# Crystals with the zinc-blende structure and their band gaps

In this section I turn to 9 crystals with the zinc-blende structure. Their band gaps, as listed below, come from calculations with SCAN that I carried out in GPAW. The geometries come from an earlier relaxation with PBEsol. Unlike the other columns, the mean atomic mass requires no calculation of the kind described here, since it is fixed by the formula.

| crystal | band gap (eV) | mean atomic mass (u) |
|---|---|---|
| RuGe | 0.285 | 86.8 |
| CdS | 1.484 | 72.2 |
| BSb | 0.903 | 66.3 |
| GaP | 1.853 | 50.3 |
| BAs | 1.423 | 42.9 |
| AlP | 1.927 | 29.0 |
| BP | 1.505 | 20.9 |
| AlN | 3.938 | 20.5 |
| BN | 4.979 | 12.4 |

The largest band gap in the table belongs to BN and the smallest to RuGe. I find that band gap and mean atomic mass tend to move in opposite directions: where the band gap is larger, the mean atomic mass is usually lower. Consider CdS and BSb. The band gap is 1.484 eV for CdS and 0.903 eV for BSb, so CdS has the larger band gap. Its mean atomic mass, however, is higher: 72.2 u, as against 66.3 u. CdS and BP have nearly the same band gap, 1.484 eV and 1.505 eV, but clearly different mean atomic masses: 72.2 u and 20.9 u.